**Crystals that contain germanium: density of states near the Fermi level and Fermi velocity from calculation**

Listed here are 12 crystals that contain germanium together with their density of states near the Fermi level and Fermi velocity, which were obtained from r2SCAN calculations in GPAW 26.7.0. The geometries used here come from an earlier relaxation with PBE. Unlike the other columns, the mean atomic mass comes from the formula alone, not from the calculations.

```
crystal   structure  DOS within 0.2 eV of the Fermi level (states/eV per atom)  mean Fermi velocity (×10⁵ m/s)  mean atomic mass (u)
TiGe       P6_3/mmc                                                       0.27                             3.4                    60
ZrWGe2         Immm                                                       0.48                             6.2                   105
TaGe       P6_3/mmc                                                       0.79                             4.3                   127
SiGe      NiAs type                                                       0.35                            11.6                    50
Ni2SiGe        Pmm2                                                       0.29                             6.0                    55
TiTaGe2        Pmm2                                                       0.42                             6.4                    94
ZrTaGe2        Immm                                                       0.42                             6.3                   104
BaGe           Cmcm                                                       0.27                             3.8                   105
FeGe2        P4/mmm                                                       0.44                             3.8                    67
PtGe2        I4/mmm                                                       0.53                             6.4                   113
TiTaSiGe         Cm                                                       0.45                             4.8                    82
SrAlGe        P-6m2                                                       0.39                             6.3                    62
```

The 4 crystals that contain tantalum have a mean density of states near the Fermi level of 0.52 states/eV per atom, compared with 0.38 states/eV per atom for the rest. There is a general tendency for the density of states near the Fermi level to be higher where the mean atomic mass is higher. One deviation concerns BaGe and FeGe2, where the mean atomic mass is higher for BaGe (105 u, compared with 67 u for FeGe2) but the density of states near the Fermi level of BaGe (0.27 states/eV per atom) is lower than that of FeGe2 (0.44 states/eV per atom).